### Substitution energy and distance to the site's neighbours for a set of point defects in crystals that contain oxygen

The table below lists the substitution energy and distance to the site's neighbours of 9 point defects in crystals that contain oxygen, all calculated with PBEsol in VASP 6.6.1.

```
crystal     crystal structure                      defect  substitution energy (eV)  mean distance to neighbours (Å)
ScInO3                    R3c  Ga-doped, cell of 40 atoms                    -0.446                           2.0605
Ba2ZrPbO6               Fm-3m  Sr-doped, cell of 40 atoms                     0.283                           2.9604
NiO                      R-3m   F-doped, cell of 28 atoms                     0.449                           2.1593
ZnO               zinc blende  Ge-doped, cell of 32 atoms                     1.257                           1.9047
GeSn3O8                    P2  Ga-doped, cell of 24 atoms                     1.626                           2.0122
Si3SnO8                  Cmmm   F-doped, cell of 48 atoms                     2.054                           2.0703
LaTa3O9                  C2/m  Cl-doped, cell of 26 atoms                     3.235                           2.4277
LiAl4Cu3O8                 C2  Ge-doped, cell of 32 atoms                     4.919                           1.8059
Mg4ZnO5                  R-3m  Sb-doped, cell of 40 atoms                     7.818                           2.2635
```

The distance to the site's neighbours ranges from 1.8059 Å for Ge-doped LiAl4Cu3O8 to 2.9604 Å for Sr-doped Ba2ZrPbO6. The distance to the site's neighbours does not follow the substitution energy in any recognisable way here. The defect energies refer to atoms exchanged with the pure elements, and the defects themselves are neutral.